Crystals of space group Cmmm: density, bulk modulus and minimum optical phonon frequency

Below are 10 crystals of space group Cmmm. For each one, the table shows the density, bulk modulus and minimum optical phonon frequency that come out of our LDA calculations in VASP.

```
crystal,density (g/cm³),bulk modulus (GPa),min. optical phonon at Γ (cm⁻¹)
Na3Pb2,5.622,19,42.1
MgZnF4,4.262,123,56.0
Al2Co,5.108,158,-109.9
ZrGeO4,5.784,238,118.2
NbAlO4,5.045,239,58.4
HfGeO4,8.157,245,128.4
TaV2W3,15.591,274,63.2
SiGeO4,5.401,289,182.7
VWO4,8.186,299,140.2
RhIr3O8,10.821,313,164.2
```

Of all these crystals, Na3Pb2 shows the lowest bulk modulus at 19 GPa, while RhIr3O8 reaches 313 GPa, the highest bulk modulus here. The table shows a clear tendency. Crystals whose bulk modulus is higher mostly have a minimum optical phonon frequency that is higher too. One exception shows up with Al2Co and Na3Pb2: Al2Co has the higher bulk modulus (158 GPa against 19 GPa), and still its minimum optical phonon frequency is lower, -109.9 cm⁻¹ against 42.1 cm⁻¹.

Check the signs in the phonon table. A negative entry means the frequency is imaginary, and with an imaginary frequency the structure cannot stay stable in this form.